# Fermi velocity and mean nearest-neighbour distance of crystals of the CsCl type

For 8 crystals of the CsCl type we computed the Fermi velocity and mean nearest-neighbour distance with PBE+D3 in CP2K, and the results are collected in the table. The mean atomic mass is not a calculated property here. It is taken straight from the composition given by the formula.

| crystal | mean Fermi velocity (×10⁵ m/s) | mean atomic mass (u) | mean nearest-neighbour distance (Å) |
|---|---|---|---|
| ZnCu | 13.583 | 64.5 | 2.527 |
| LiHg | 11.885 | 103.8 | 2.849 |
| MgAg | 13.547 | 66.1 | 2.897 |
| InAg | 12.217 | 111.3 | 3.009 |
| LiPb | 14.817 | 107.1 | 3.080 |
| CaHg | 7.930 | 120.3 | 3.244 |
| LaAg | 4.356 | 123.4 | 3.301 |
| LaHg | 3.514 | 169.8 | 3.353 |

The mean nearest-neighbour distance spans the range from 2.527 Å for ZnCu to 3.353 Å for LaHg. A higher mean atomic mass is usually found in the crystals with a larger mean nearest-neighbour distance, although not in every case. The tendency does not hold for MgAg and LiHg. The mean nearest-neighbour distance of MgAg is larger, 2.897 Å compared with 2.849 Å, but its mean atomic mass, 66.1 u, is lower than that of LiHg, 103.8 u.